The table below lists the formation energy, mean nearest-neighbour distance and product of resistivity and mean free path of 16 crystals of space group P4/mmm, calculated with PBEsol in VASP 6.6.1.

```
crystal,formation energy (eV/atom),mean nearest-neighbour distance (Å),resistivity × mean free path (×10⁻¹⁶ Ω m²)
CaCuO2,-1.879,2.054,18.3
CoPtSi2,-0.366,2.467,7.0
Co3Ir,0.071,2.467,5.0
NiRu,0.164,2.558,4.4
Al2CuPt3,-0.778,2.606,10.5
NiIr3,0.023,2.606,4.9
Co2AgIr,0.391,2.611,6.1
TaWSi4,-0.482,2.631,22.6
TiMo5,-0.097,2.698,8.5
TiMo3,-0.124,2.701,6.6
Nb3AlRu2,-0.202,2.729,10.6
NbPtRu2,-0.410,2.730,7.9
TaW3,-0.092,2.748,9.0
NiAuSn4,-0.175,2.748,10.5
AgPt5,0.012,2.764,5.9
In2Ag,-0.028,2.880,11.4
```

With 22.6 ×10⁻¹⁶ Ω m², the product of resistivity and mean free path of TaWSi4 is the largest in this table. The product of resistivity and mean free path of NiRu, 4.4 ×10⁻¹⁶ Ω m², is the smallest. On the whole, the product of resistivity and mean free path falls as the formation energy rises: where the formation energy is higher, the product of resistivity and mean free path is mostly smaller. One exception is In2Ag, whose formation energy of −0.028 eV/atom is higher than the −0.366 eV/atom of CoPtSi2, whilst its product of resistivity and mean free path, 11.4 ×10⁻¹⁶ Ω m², is larger than 7.0 ×10⁻¹⁶ Ω m². Co2AgIr is another exception. Its formation energy of 0.391 eV/atom is higher than the value of 0.023 eV/atom for NiIr3, yet its product of resistivity and mean free path, 6.1 ×10⁻¹⁶ Ω m², is larger than that of NiIr3 (4.9 ×10⁻¹⁶ Ω m²). Among the crystals in the table, 3 contain iridium. Their mean product of resistivity and mean free path is 5.3 ×10⁻¹⁶ Ω m², compared with 10.2 ×10⁻¹⁶ Ω m² for all others.